### A survey of density and volume per atom in crystals that contain cadmium

For 15 crystals that contain cadmium we collect here the density and volume per atom, obtained from calculations with PBEsol in VASP 6.6.1. The mean atomic mass is included for reference. It comes from the formula, not from the calculations.

| crystal | structure | density (g/cm³) | mean atomic mass (u) | volume per atom (Å³) |
|---|---|---|---|---|
| HfCdO3 | I4/mcm | 8.9 | 67.78 | 12.6 |
| Cd2SnTeSe2 | P-3m1 | 6.9 | 104.85 | 25.2 |
| Cd6TeS5 | P31m | 5.1 | 80.20 | 26.2 |
| Al2CdSnO6 | P-6m2 | 5.2 | 38.11 | 12.3 |
| Ga4CdCuO8 | F-43m | 6.3 | 41.63 | 11.0 |
| ZrAlCd2 | Heusler | 7.2 | 85.76 | 19.7 |
| Zn3CdTe4 | Cm | 5.8 | 102.37 | 29.4 |
| ZnCd3Te3S | R3m | 5.6 | 102.18 | 30.0 |
| Hf5Cd | P-62m | 13.1 | 167.48 | 21.2 |
| CdO | P6_3mc | 6.5 | 64.20 | 16.3 |
| KLuCdH6 | P3m1 | 5.8 | 36.95 | 10.6 |
| CdAg2SnSe4 | I-42m | 5.8 | 95.34 | 27.2 |
| ZnCdMo2O8 | P2 | 5.9 | 41.47 | 11.7 |
| Li2Cd2PN | R3m | 5.1 | 47.28 | 15.4 |
| Ba2CdTe3 | Pnma | 5.9 | 128.31 | 36.2 |

- There is a general tendency for the mean atomic mass to be higher where the volume per atom is larger.
- The tendency breaks down for ZnCd3Te3S and Hf5Cd: ZnCd3Te3S has the larger volume per atom of the two (30.0 Å³ against 21.2 Å³), yet its mean atomic mass (102.18 u) is lower than that of Hf5Cd (167.48 u).
- The volume per atom spans a range from 10.6 Å³ for KLuCdH6 to 36.2 Å³ for Ba2CdTe3.